All values in the table below are results of calculations with r2SCAN+D3(BJ)-ATM in the unnamed plane-wave code. They give the electron affinity, mean nearest-neighbour distance and band gap of 13 films that contain oxygen.

```
crystal         crystal structure    film  electron affinity (eV)  mean nearest-neighbour distance (Å)  band gap (eV)
SiGeO4(010)                P2_1/c  10.9 Å                    4.98                                 1.76            3.8
ScVO4(001)                 I4_1/a  10.6 Å                    5.34                                 1.78            2.8
GeO2(110)                  rutile  15.7 Å                    5.92                                 1.85            2.2
Ca2Ge3O8(110)                C2/m  10.3 Å                    3.09                                 1.88            3.8
LiTaO3(11-20)                 R3c  10.4 Å                    3.23                                 1.89            4.0
NbGaO4(001)                  P2/c   7.4 Å                    3.96                                 1.89            3.1
RbBrO3(11-20)                 R3m   6.1 Å                    1.97                                 1.90            4.9
Sc2TaNbO8(010)               Cmmm  10.4 Å                    4.84                                 1.97            2.5
LaBiO4(001)                  C2/c   8.3 Å                    4.73                                 2.13            1.2
Mg3Cd2O5(010)                Immm   4.4 Å                    3.02                                 2.14            2.2
BaZrO3(100)                I4/mcm  11.9 Å                    2.14                                 2.16            4.0
Y2O3(11-20)                 P-3m1   7.3 Å                    1.27                                 2.17            3.2
Ba2ZrO4(100)               I4/mmm   4.2 Å                    0.72                                 2.19            3.3
```

The largest electron affinity in the table belongs to GeO2(110), with 5.92 eV, and the smallest to Ba2ZrO4(100), with 0.72 eV. A larger mean nearest-neighbour distance goes, as a rule, with a smaller electron affinity.

An exception is Sc2TaNbO8(010) compared with Ca2Ge3O8(110). Although Sc2TaNbO8(010) has the larger mean nearest-neighbour distance, 1.97 Å against 1.88 Å, its electron affinity of 4.84 eV is larger than the 3.09 eV of Ca2Ge3O8(110). A mean electron affinity of 4.66 eV is found for the 3 crystals that contain germanium, and one of 3.12 eV for the rest.